### Values of maximum gap near the Fermi level, distance to the site's neighbours and change in volume per atom for point defects in crystals that contain aluminium

For 6 point defects in crystals that contain aluminium, the table gives the maximum gap near the Fermi level, distance to the site's neighbours and change in volume per atom as calculated with SCAN in GPAW.

| crystal | crystal structure | defect | max. gap near the Fermi level (eV) | mean distance to neighbours (Å) | change in volume (%) |
|---|---|---|---|---|---|
| Ga3AlN4 | P-43m | 16.7% Sn | 2.0 | 2.082 | 5.29 |
| Al2B3As5 | C2 | 16.7% Ge | 1.0 | 2.448 | 5.21 |
| AlGa2N3 | I-4m2 | Sn-doped, cell of 30 atoms | 2.3 | 2.095 | 3.60 |
| Al2GaN3 | P3m1 | Hg-doped, cell of 24 atoms | 1.7 | 2.191 | 3.10 |
| Sc2Al3GaN6 | Amm2 | 16.7% C | 1.8 | 2.144 | 2.30 |
| Zn2Al3GaO8 | R-3m | Cu-doped, cell of 28 atoms | 2.7 | 1.963 | 0.02 |

Where the distance to the site's neighbours is larger, the maximum gap near the Fermi level is mostly smaller. The tendency does not hold for Sn-doped AlGa2N3 and Ga3AlN4 with 16.7% Sn: the distance to the site's neighbours of Sn-doped AlGa2N3 is larger (2.095 Å against 2.082 Å), but its maximum gap near the Fermi level, 2.3 eV, is larger than that of Ga3AlN4 with 16.7% Sn, 2.0 eV.